The table lists elastic constant C44 and shear modulus for 11 crystals of space group P3m1, all calculated with PET-MAD-S 1.6 in UPET.

| crystal | C44 (GPa) | shear modulus (GPa) |
|---|---|---|
| MgHgTeSe | 9 | 12 |
| Mg2Hg4Te3S3 | 12 | 14 |
| Si5Pb3 | 7 | 14 |
| Ga2In2SbAsP2 | 25 | 29 |
| Ga3As2N | 43 | 41 |
| Ti2AlRu | 42 | 52 |
| TaWMo2N4 | 38 | 61 |
| ZrHfW2C2 | 45 | 79 |
| NbSi2C3 | 77 | 113 |
| AlGa2N3 | 101 | 117 |
| TaWMoP3 | 149 | 121 |

- TaWMoP3 shows the highest elastic constant C44 here (149 GPa), Si5Pb3 the lowest (7 GPa).
- A tendency is clear: where the elastic constant C44 is higher, the shear modulus is mostly higher too.
- Compare Ga3As2N with TaWMo2N4: Ga3As2N has the higher elastic constant C44, 43 GPa against 38 GPa, and still its shear modulus (41 GPa) is lower than that of TaWMo2N4 (61 GPa).
- Taking the 3 crystals that contain tungsten as one group, their mean elastic constant C44 is 77 GPa, against 40 GPa for the rest.